# Electron affinity and minimum direct gap of sheets that contain molybdenum

We calculate the electron affinity and minimum direct gap of 7 sheets that contain molybdenum with LDA, using Quantum ESPRESSO, and collect the results in the table below. We relax the crystal structures with PBE+D3(BJ) before these calculations.

| crystal | form | electron affinity (eV) | minimum direct gap (eV) |
|---|---|---|---|
| WMoO4 | 2 layers | 5.773 | 1.5 |
| Mo2SeS3 | 2 layers | 4.702 | 1.4 |
| MoSe2 | 5 layers | 4.408 | 1.5 |
| MoS2 | single layer | 4.384 | 1.8 |
| WMoS4 | single layer | 4.275 | 1.8 |
| MoSeS | 4 layers | 4.190 | 1.6 |
| WMoSe4 | 2 layers | 4.179 | 1.3 |

A mean minimum direct gap of 1.4 eV holds for the 4 crystals that contain selenium, against 1.7 eV for the remaining ones. In this table, minimum direct gap and electron affinity show no clear relation.